The table below gives the minimum optical phonon frequency, maximum zone-centre phonon frequency without LO shift and lattice parameter a of 15 crystals of space group Pm-3m that contain oxygen, calculated with SevenNet-0 in SevenNet.

```
crystal	min. optical phonon at Γ (cm⁻¹)	max. phonon at Γ, no LO shift (cm⁻¹)	a (Å)
Ba3GeO	28.1	203	5.47
Ca3SnO	92.3	236	4.84
Li3BrO	156.7	450	4.00
Mg3ZnO4	165.9	467	4.28
Mg3SnO4	-83.1	271	4.58
Na3AuO	87.1	329	4.64
BaSr3O4	84.2	274	5.33
Sr3InO	77.3	251	5.21
Mg3CuO4	170.8	461	4.24
Mg3CdO4	122.8	523	4.45
Li3OF	-229.8	753	3.67
Eu3GaO	47.0	140	4.96
Ba3InO	46.1	179	5.54
Li3ClO	86.5	529	3.90
Ca3InO	92.2	227	4.87
```

Crystals with a larger lattice parameter a tend to have a lower maximum zone-centre phonon frequency without LO shift. For BaSr3O4 and Ca3SnO, the relation is reversed. The lattice parameter a of BaSr3O4 is larger (5.33 Å against 4.84 Å), but its maximum zone-centre phonon frequency without LO shift is higher (274 cm⁻¹ against 236 cm⁻¹). The mean lattice parameter a is 3.86 Å among the 3 crystals that contain lithium and 4.87 Å among those that do not. Consider Ca3InO 4.87 Å, Sr3InO 5.21 Å, Ba3InO 5.54 Å. Here a single element moves down its group, and each step gives a higher value of the lattice parameter a.

The phonon frequencies below follow the usual convention, in which an imaginary frequency is written as a negative number. Any such value means the structure is not stable in this form.